Crystals of space group R3m: minimum direct gap and effective hole mass

Listed are 9 crystals of space group R3m together with their minimum direct gap and effective hole mass. The values were calculated in GPAW with MS2. The structural parameters on which these values rest were obtained in an earlier relaxation with r2SCAN.

| crystal | minimum direct gap (eV) | hole mass (mₑ) |
|---|---|---|
| RbClO3 | 5.76 | 3.685 |
| CsClO3 | 5.86 | 3.417 |
| KClO3 | 5.61 | 2.842 |
| NaCNO | 5.00 | 2.352 |
| NaGeNO | 0.85 | 1.378 |
| HfTiPb2O6 | 2.84 | 0.590 |
| CdPbTe2 | 1.47 | 0.477 |
| CdSnTe2 | 1.15 | 0.394 |
| AlTlAsP | 0.49 | 0.112 |

The minimum direct gap ranges from 0.49 eV for AlTlAsP to 5.86 eV for CsClO3. Taken as a whole, the data suggest that a larger minimum direct gap is usually accompanied by a larger effective hole mass. An exception is CdPbTe2 compared with NaGeNO: its minimum direct gap is larger, 1.47 eV against 0.85 eV, yet its effective hole mass, 0.477 mₑ, is smaller than the 1.378 mₑ of NaGeNO. Separating the 3 crystals that contain chlorine from the others gives mean minimum direct gap values of 5.74 eV and 1.97 eV respectively. In the series KClO3 5.61 eV, RbClO3 5.76 eV, CsClO3 5.86 eV, in which one element is replaced by the next member of its group, the minimum direct gap increases at every step.